Surface energy and work function across films that contain platinum

Let's look at 10 films that contain platinum. We use VASP 6.6.1 with PBEsol to calculate their surface energy and work function, and the table sums them up.

| crystal | crystal structure | film | surface energy (J/m²) | work function (eV) |
|---|---|---|---|---|
| LiMgPtSn(110) | F-43m | 9.1 Å | 0.971 | 3.674 |
| PtRhO4(010) | Cmmm | 12.8 Å | 1.080 | 6.627 |
| Au3Pt(111) | Cu3Au type | 9.3 Å | 1.200 | 5.489 |
| Al5NiCuPt2(11-20) | P3m1 | 4.0 Å | 1.440 | 4.521 |
| TiAl3NiPt(010) | Amm2 | 3.9 Å | 1.818 | 4.288 |
| PdPtSi(10-10) | P-62m | 11.1 Å | 1.848 | 4.948 |
| AuPt(11-20) | R-3m | 4.2 Å | 1.887 | 5.245 |
| ZrPtSi(001) | Pnma | 3.8 Å | 2.332 | 3.650 |
| Ni2Pt(10-11) | P-3m1 | 8.5 Å | 2.374 | 5.161 |
| VPt3(100) | I4/mmm | 7.7 Å | 2.610 | 5.224 |

VPt3(100) has the highest surface energy in the table, 2.610 J/m², and LiMgPtSn(110) has the lowest, 0.971 J/m². Surface energy goes up and down with no clear relation to work function in these crystals. For LiMgPtSn(110) we find a work function of 3.674 eV and a surface energy of 0.971 J/m². For ZrPtSi(001) the work function is about the same, 3.650 eV, but the surface energy is clearly different, 2.332 J/m².